Calculated maximum zone-centre phonon frequency without LO shift, bulk modulus and density of crystals that contain cadmium

For this screening we calculated the maximum zone-centre phonon frequency without LO shift, bulk modulus and density of 9 crystals that contain cadmium using Stillinger-Weber as implemented in LAMMPS, and the results are collected in the table.

```json
[
  {"crystal": "HgCdTe2", "structure": "P3m1", "max. phonon at Γ, no LO shift (cm⁻¹)": 198.08, "bulk modulus (GPa)": 42.43, "density (g/cm³)": 6.97},
  {"crystal": "Cd4Hg2Te5Se", "structure": "P3m1", "max. phonon at Γ, no LO shift (cm⁻¹)": 232.46, "bulk modulus (GPa)": 44.15, "density (g/cm³)": 6.61},
  {"crystal": "Cd5HgTe3Se3", "structure": "Cm", "max. phonon at Γ, no LO shift (cm⁻¹)": 234.29, "bulk modulus (GPa)": 47.19, "density (g/cm³)": 6.21},
  {"crystal": "Zn4Cd4Te7Se", "structure": "P3m1", "max. phonon at Γ, no LO shift (cm⁻¹)": 286.20, "bulk modulus (GPa)": 50.73, "density (g/cm³)": 5.78},
  {"crystal": "ZnCdHgSe3", "structure": "P3m1", "max. phonon at Γ, no LO shift (cm⁻¹)": 313.58, "bulk modulus (GPa)": 57.39, "density (g/cm³)": 6.54},
  {"crystal": "Zn4CdTe2Se3", "structure": "R3m", "max. phonon at Γ, no LO shift (cm⁻¹)": 319.96, "bulk modulus (GPa)": 66.83, "density (g/cm³)": 5.57},
  {"crystal": "CdHg2S3", "structure": "Cm", "max. phonon at Γ, no LO shift (cm⁻¹)": 362.83, "bulk modulus (GPa)": 65.95, "density (g/cm³)": 6.74},
  {"crystal": "Cd4TeSe2S", "structure": "Pmm2", "max. phonon at Γ, no LO shift (cm⁻¹)": 363.66, "bulk modulus (GPa)": 51.13, "density (g/cm³)": 5.61},
  {"crystal": "ZnCd7Te4S4", "structure": "R3m", "max. phonon at Γ, no LO shift (cm⁻¹)": 433.86, "bulk modulus (GPa)": 52.76, "density (g/cm³)": 5.49}
]
```

As a rule, though not without exceptions, a crystal with a higher maximum zone-centre phonon frequency without LO shift in this table also has a higher bulk modulus. An exception to this trend shows up with ZnCd7Te4S4 and Zn4CdTe2Se3. Although ZnCd7Te4S4 has the higher maximum zone-centre phonon frequency without LO shift of the two (433.86 cm⁻¹ against 319.96 cm⁻¹), its bulk modulus is lower, at 52.76 GPa against 66.83 GPa. The maximum zone-centre phonon frequency without LO shift hardly separates CdHg2S3 from Cd4TeSe2S (362.83 cm⁻¹ against 363.66 cm⁻¹), while the bulk modulus does, at 65.95 GPa and 51.13 GPa. Among these crystals, Zn4CdTe2Se3 has the highest bulk modulus, at 66.83 GPa, while HgCdTe2 has the lowest bulk modulus, at 42.43 GPa.